Fermi velocity and volume per atom across crystals of space group R3m

Unnamed-code calculations with r2SCAN+SOC give the Fermi velocity and volume per atom of the 10 crystals of space group R3m listed here.

```
crystal  mean Fermi velocity (×10⁵ m/s)  volume per atom (Å³)
BaNiIr2                             1.2                22.567
V2GaC                               3.3                11.746
VMoC2                               3.5                12.022
GaMo2C                              4.7                13.140
Nb2GaC                              4.9                14.408
Ta2GaC                              5.2                14.117
ZrNbCN                              6.7                11.738
ZrTaCN                              7.5                11.652
HfTaCN                              7.7                11.412
TaNbCN                              8.1                11.030
```

A higher Fermi velocity tends to go with a smaller volume per atom. Nb2GaC and V2GaC run against this trend. The Fermi velocity of Nb2GaC is higher (4.9 ×10⁵ m/s against 3.3 ×10⁵ m/s), but its volume per atom is larger (14.408 Å³ against 11.746 Å³). Ta2GaC likewise departs from the trend relative to VMoC2, combining a higher Fermi velocity (5.2 ×10⁵ m/s vs. 3.5 ×10⁵ m/s) with a larger volume per atom (14.117 Å³ vs. 12.022 Å³).